The following table holds calculated values. It gives the minimum direct gaps for 9 crystals of two elements. The calculations used LDA (VWN) in FLEUR. Before these calculations, the structures were relaxed with another method. That method was r2SCAN. The mean atomic mass is not a result of the calculations. It follows from the formula of each crystal.

```
crystal    structure  mean atomic mass (u)  minimum direct gap (eV)
AlN      zinc blende                 20.49                     4.18
BP       zinc blende                 20.89                     3.38
CaF2        fluorite                 26.02                     7.25
AlP      zinc blende                 28.98                     3.01
ZrO2        fluorite                 41.07                     3.65
CdP4          P2_1/c                 47.26                     0.51
CdCl2           Pbcn                 61.10                     2.18
LaBr3         P6_3/m                 94.66                     2.97
CdSe        wurtzite                 95.69                     0.32
```

Among these crystals, the minimum direct gap is largest for CaF2 (7.25 eV). It is smallest for CdSe (0.32 eV). The table shows a tendency. The minimum direct gap mostly falls as the mean atomic mass grows. Compare LaBr3 with CdP4. The mean atomic mass is higher for LaBr3 (94.66 u against 47.26 u). The minimum direct gap is larger for LaBr3 (2.97 eV against 0.51 eV). This runs against the tendency. The mean minimum direct gap is 1.00 eV for the 3 crystals that contain cadmium. It is 4.07 eV for all other crystals.